## Band gap and effective electron mass of crystals of four elements

This table gives band gap and effective electron mass for 9 crystals of four elements. Calculations done in VASP 6.6.1 at the revPBE+D3(BJ) level. Crystal structures: relaxed with PBEsol first. The values here were calculated on those.

```
crystal,structure,band gap (eV),electron mass (mₑ)
Zn5TeSeS3,C222,1.511,0.148
Zn2Cd4Se3S3,Pm,1.024,0.115
Al2Ga5InP8,I-4,1.679,0.334
AlGa2InO6,R3,2.787,0.259
Na2MgGeO4,C2/m,2.960,0.357
Al2GaIn5P8,Fmm2,1.424,0.126
AlGa2InS6,R3,1.127,0.118
Zn2Cd4Se3S3,Pc,1.044,0.115
SiGe2SnO8,P1,3.489,0.597
```

Most crystals here follow one pattern. The larger the effective electron mass, the larger the band gap. A few break it. Al2Ga5InP8 is an exception with respect to AlGa2InO6. Its effective electron mass is larger (0.334 mₑ against 0.259 mₑ), but its band gap is smaller (1.679 eV against 2.787 eV). Split the table. The 3 crystals that contain oxygen have a mean effective electron mass of 0.404 mₑ. The remaining ones have 0.159 mₑ.